# Films that contain aluminium with their calculated ionisation energy, electron affinity and minimum direct gap

The table lists the ionisation energy, electron affinity and minimum direct gap of 12 films that contain aluminium. All values were calculated with SCAN in VASP. Relaxation of the structures was done earlier, using PBEsol.

```
crystal,crystal structure,film,ionisation energy (eV),electron affinity (eV),minimum direct gap (eV)
Al2SbAs(11-20),R3m,6.3 Å,5.3,5.096,0.202
Sc2AlGaN4(110),P4/mmm,10.8 Å,3.9,3.174,0.743
Sc4AlN5(110),C2/m,8.8 Å,3.3,2.323,1.047
AlN(110),rock salt,7.2 Å,4.7,3.608,1.071
AlGaIn2N4(11-20),R3m,6.7 Å,5.6,4.429,1.187
AlGa2In2As5(010),Cm,8.2 Å,5.2,3.890,1.349
AlSb(110),zinc blende,8.7 Å,5.1,4.221,1.411
Al3Sb2P(110),Cmc2_1,12.5 Å,5.4,3.892,1.539
ScAlN2(110),P4/mmm,6.4 Å,3.7,2.059,1.678
ScAl3O6(0001),–,"9 Å, Sc at the surface",3.0,0.784,2.378
AlCoO3(0001),R-3,8.6 Å,8.0,5.536,2.519
Al2O3(100),C2/m,11.5 Å,7.3,2.142,5.300
```

The ionisation energy is highest for AlCoO3(0001), at 8.0 eV, and lowest for ScAl3O6(0001), at 3.0 eV. As a rule here, the electron affinity is larger in crystals whose ionisation energy is higher.

Al2O3(100) and AlSb(110) go against this. Although Al2O3(100) has the higher ionisation energy of the two (7.3 eV and 5.1 eV), its electron affinity of 2.142 eV is smaller than the 4.221 eV of AlSb(110). The 4 crystals that contain scandium have a mean ionisation energy of 3.5 eV. For the others, the mean is 5.8 eV.